The table below lists the formation energy and volume per atom of 16 crystals of space group Pm, calculated with LDA in SIESTA 5.4.2. It should be added that the mean atomic mass follows from the formula alone and is not an outcome of the calculations.

| crystal | mean atomic mass (u) | formation energy (eV/atom) | volume per atom (Å³) |
|---|---|---|---|
| Zr3HfSi4 | 70.6 | -1.0051 | 16.817 |
| GaTlTeSe | 120.2 | -0.4292 | 26.970 |
| Co2Ni2Si3Ge | 49.0 | -0.5686 | 11.636 |
| PdPt3Si4 | 100.5 | -0.6917 | 14.630 |
| Ni2Pt2SiGe3 | 94.2 | -0.4428 | 14.244 |
| Mg2GaIn2Hg | 91.4 | -0.1544 | 20.779 |
| BiSbTe2Se | 133.0 | -0.2172 | 30.340 |
| W2Sn2Se7S | 99.2 | -0.3626 | 24.338 |
| NbMoTe2Se2 | 100.3 | -0.5476 | 22.793 |
| CoPtRu2Si4 | 71.1 | -0.6475 | 12.997 |
| ScZnAlSnN4 | 39.0 | -1.1379 | 12.581 |
| NiPdIr2SiGe3 | 99.4 | -0.4356 | 14.477 |
| Mg2In2HgSi | 84.5 | -0.0823 | 20.980 |
| LiInBiSb7Te14 | 123.7 | -0.2100 | 30.189 |
| CoNiPt2Si4 | 77.5 | -0.6989 | 12.982 |
| Ni3IrSi2Ge2 | 71.2 | -0.4698 | 12.893 |

The volume per atom ranges from 11.636 Å³ for Co2Ni2Si3Ge to 30.340 Å³ for BiSbTe2Se. In the majority of cases, the crystals of higher mean atomic mass are also those of larger volume per atom. An exception is NiPdIr2SiGe3. Its mean atomic mass (99.4 u) is higher than that of Mg2In2HgSi (84.5 u), yet its volume per atom, 14.477 Å³, is smaller than the 20.980 Å³ of Mg2In2HgSi. PdPt3Si4 and W2Sn2Se7S likewise do not follow the tendency. PdPt3Si4 shows the higher mean atomic mass, 100.5 u compared with 99.2 u for W2Sn2Se7S, but its volume per atom, 14.630 Å³, is smaller than the 24.338 Å³ of W2Sn2Se7S. For NbMoTe2Se2 the mean atomic mass is 100.3 u, for NiPdIr2SiGe3 it is 99.4 u, practically the same. Their volume per atom, however, is 22.793 Å³ and 14.477 Å³ respectively. The 4 crystals that contain tellurium have a mean volume per atom of 27.573 Å³, compared with 15.780 Å³ for the remaining ones.